Formation energy, minimum direct gap and effective electron mass in a set of crystals of space group C2/m

The following table contains calculated values: the formation energy, minimum direct gap and effective electron mass of 8 crystals of space group C2/m, obtained with PBEsol in Quantum ESPRESSO 7.5.

\begin{tabular}{lrrr}
\hline
crystal & formation energy (eV/atom) & minimum direct gap (eV) & electron mass (mₑ) \\
\hline
InBiO3 & -1.355 & 1.9 & 0.29 \\
Ba2Bi2Se3O2 & -1.531 & 1.3 & 0.33 \\
Al2Ga2GeO8 & -2.351 & 3.0 & 0.34 \\
Hf2Ge3O10 & -2.152 & 1.6 & 0.35 \\
ScInO3 & -2.552 & 3.0 & 0.41 \\
Li2AlGaO4 & -2.420 & 5.0 & 0.47 \\
Sc3BiN4 & -1.307 & 1.3 & 0.53 \\
La4SiO8 & -3.132 & 2.7 & 0.62 \\
\hline
\end{tabular}

Sc3BiN4 shows the highest formation energy in the table (-1.307 eV/atom), while the lowest belongs to La4SiO8 (-3.132 eV/atom). A tendency can be seen in the table: a larger minimum direct gap mostly comes with a lower formation energy. An exception is Li2AlGaO4. Its minimum direct gap of 5.0 eV exceeds the 2.7 eV of La4SiO8, but its formation energy, -2.420 eV/atom, is higher than that of La4SiO8, -3.132 eV/atom. A mean formation energy of -1.398 eV/atom is found for the 3 crystals that contain bismuth, compared with -2.521 eV/atom for the rest.